### Gap between filled and empty levels, change in volume per atom and distance to the site's neighbours of point defects in crystals that contain oxygen

Below are calculated values of gap between filled and empty levels, change in volume per atom and distance to the site's neighbours for 6 point defects in crystals that contain oxygen. The calculations used PBEsol0 in the unnamed code.

```
crystal    crystal structure                      defect  gap between filled and empty levels (eV)  change in volume (%)  mean distance to neighbours (Å)
BaZrO3      cubic perovskite   H-doped, cell of 40 atoms                                      0.00                   0.2                             2.16
BaBiO3                  C2/m                    12.5% As                                      1.70                  -2.6                             1.87
Ti3PbO7               P2_1/m  Ag-doped, cell of 44 atoms                                      1.73                  -0.7                             2.23
BaO                NiAs type  As-doped, cell of 48 atoms                                      2.01                   3.4                             3.04
CaGe2O5                 Pbam   P-doped, cell of 32 atoms                                      2.42                   5.0                             2.21
CaHf2PbO6               Imm2  Sr-doped, cell of 40 atoms                                      5.19                   0.7                             2.53
```

Sorting by change in volume per atom roughly sorts by gap between filled and empty levels in the same direction. The match is not exact. H-doped BaZrO3 and BaBiO3 with 12.5% As do not fit the tendency. The change in volume per atom is 0.2 % for H-doped BaZrO3 and -2.6 % for BaBiO3 with 12.5% As. The gap between filled and empty levels is 0.00 eV for H-doped BaZrO3 and 1.70 eV for BaBiO3 with 12.5% As, so the gap between filled and empty levels of H-doped BaZrO3 is smaller. The mean gap between filled and empty levels is 1.24 eV for the 3 crystals that contain barium. It is 3.11 eV for the remaining ones.